# On the band gap and effective electron mass of crystals that contain sodium

The following table holds calculated band gap and effective electron mass for 6 crystals that contain sodium. The calculations used revPBE and were run in SIESTA. Before these calculations, the structures were relaxed with PBE. Only the mean atomic mass comes from the formula. It is not an outcome of the calculations. The calculations say nothing about whether each of these crystals can be made. Some of them have so far existed only on paper.

```
crystal     structure  band gap (eV)  electron mass (mₑ)  mean atomic mass (u)
KNaTe2H2           Pm            2.3                 0.3                    53
KNaH2Se2           Pm            2.5                 0.3                    37
KNaH2S2            Pm            3.1                 0.4                    21
NaLiTa2O6          R3            3.3                 0.9                    49
NaLiTaNbO6         R3            3.2                 1.4                    40
NaLiNb2O6          R3            3.2                 1.5                    31
```

Among the crystals, 3 contain potassium. Their effective electron masses average 0.3 mₑ, those of the others 1.3 mₑ. In most cases, where the effective electron mass is larger, the band gap is larger too. NaLiNb2O6 and NaLiTa2O6 go against this tendency: NaLiNb2O6 has the larger effective electron mass of the two (1.5 mₑ against 0.9 mₑ), yet its band gap, 3.2 eV, is smaller than that of NaLiTa2O6, 3.3 eV.